The table below lists the elastic constant C13, minimum optical phonon frequency and lattice parameter a of 12 crystals of space group I-42d, as calculated with PET-OMat-S in UPET 0.3.1.

```
crystal  C13 (GPa)  min. optical phonon at Γ (cm⁻¹)   a (Å)
SiSnC2      106.19                            163.2  4.7443
GaCuS2       61.11                             75.9  5.3726
LiGaS2       36.59                            119.2  5.6043
CuPbP2       57.96                             62.6  5.6229
ZnSiAs2      47.30                             80.3  5.6695
AgGaS2       51.35                             35.9  5.7802
MgHgS2       45.75                             36.8  5.8246
InCuSe2      46.18                             53.9  5.8637
AlCuTe2      41.51                             49.8  6.0909
Hg2SeS       38.75                             22.4  6.1362
GeSe2        14.41                             46.3  6.1449
Tl2GeTe      22.36                             24.8  6.6165
```

Taken as a whole, the data suggest that a higher elastic constant C13 is usually accompanied by a smaller lattice parameter a. InCuSe2 and LiGaS2 illustrate that the relation is not strict: InCuSe2 has the higher elastic constant C13 of the two (46.18 GPa against 36.59 GPa), yet the larger lattice parameter a (5.8637 Å against 5.6043 Å). The highest elastic constant C13 in the table belongs to SiSnC2 (106.19 GPa), the lowest to GeSe2 (14.41 GPa).